## Mean nearest-neighbour distance and band gap of films that contain gallium

The following table brings together 10 films that contain gallium, with mean nearest-neighbour distance and band gap for each, as calculated with r2SCAN in the unnamed program.

| crystal | crystal structure | film | mean nearest-neighbour distance (Å) | band gap (eV) |
|---|---|---|---|---|
| GaAlN2(100) | P-4m2 | 14.1 Å | 1.8837 | 2.6 |
| ScAlGaN3(11-20) | P3m1 | 8.1 Å | 1.9025 | 2.2 |
| Al2GaIn3N6(010) | Cm | 10.0 Å | 1.9229 | 1.1 |
| AlGa2AsP2(11-20) | P3m1 | 5.9 Å | 2.3540 | 0.7 |
| GaNiPdAs(100) | Pmn2_1 | 5.2 Å | 2.3615 | 0.0 |
| GaIn2AsP2(010) | Cc | 12.3 Å | 2.4340 | 1.4 |
| Ga2SbAs(110) | – | 9 Å, As at the surface | 2.5178 | 0.9 |
| GaIn4As5(010) | Imm2 | 10.8 Å | 2.5666 | 0.9 |
| Ga3InPt2(001) | – | 8 Å, In at the surface | 2.5973 | 0.0 |
| ThGaSi(100) | I-4m2 | 8.3 Å | 2.6433 | 0.0 |

- At one end of the range stands ThGaSi(100), whose mean nearest-neighbour distance of 2.6433 Å is the largest here. At the other end is GaAlN2(100), with 1.8837 Å.
- As a rule, crystals with a larger mean nearest-neighbour distance here have a smaller band gap, though the pattern is not without exceptions.
- GaIn4As5(010) and GaNiPdAs(100) go against the tendency: GaIn4As5(010) has the larger mean nearest-neighbour distance of the two (2.5666 Å against 2.3615 Å), while its band gap is larger (0.9 eV against 0.0 eV).
- A near tie in mean nearest-neighbour distance (1.9025 Å for ScAlGaN3(11-20), 1.9229 Å for Al2GaIn3N6(010)) does not carry over to the band gap, which is 2.2 eV for ScAlGaN3(11-20) and 1.1 eV for Al2GaIn3N6(010).